We calculated the lattice parameter c and band gap of 8 crystals of space group P3m1 that contain tin with rSCAN in GPAW and give the results in the table.

<table>
<tr><th>crystal</th><th>c (Å)</th><th>band gap (eV)</th></tr>
<tr><td>MgSnPbS3</td><td>9.983</td><td>0.345</td></tr>
<tr><td>AlSn</td><td>9.970</td><td>0.000</td></tr>
<tr><td>SiSn2</td><td>10.750</td><td>0.000</td></tr>
<tr><td>Si5Sn</td><td>9.780</td><td>0.237</td></tr>
<tr><td>AgSn</td><td>10.345</td><td>0.000</td></tr>
<tr><td>InSn</td><td>11.403</td><td>0.000</td></tr>
<tr><td>MgSnPbTe3</td><td>10.950</td><td>0.287</td></tr>
<tr><td>SiSnC2</td><td>10.949</td><td>1.387</td></tr>
</table>

MgSnPbTe3 and SiSnC2 have nearly the same lattice parameter c, 10.950 Å and 10.949 Å, yet their band gaps clearly differ: 0.287 eV and 1.387 eV. There is no clear connection here between the lattice parameter c and the band gap. The 3 crystals that contain silicon have a mean band gap of 0.541 eV, the others one of 0.126 eV.